Table of band gap, lattice parameter a and density: crystals of space group I-42m that contain tellurium

For 8 crystals of space group I-42m that contain tellurium, the band gap, lattice parameter a and density were calculated with HSE06, using the unnamed code. The values are collected below. These calculations say nothing about whether each crystal can be made, and some of them exist only on paper.

```
crystal     band gap (eV)   a (Å)  density (g/cm³)
Zn2GaCuTe4          1.682  6.1069            5.674
CdCu2GeTe4          0.749  6.2012            5.907
Li2CdSiTe4          2.121  6.2138            4.533
Zn2GaAgTe4          1.623  6.2573            5.680
CdAg2GeTe4          0.565  6.3570            5.835
CdAu2GeTe4          0.000  6.3659            7.156
GaAgHg2Te4          0.558  6.4690            6.838
Ca2AlAgTe4          2.432  6.6737            4.017
```

Sorted by band gap, the crystals show no clear pattern in their lattice parameters a.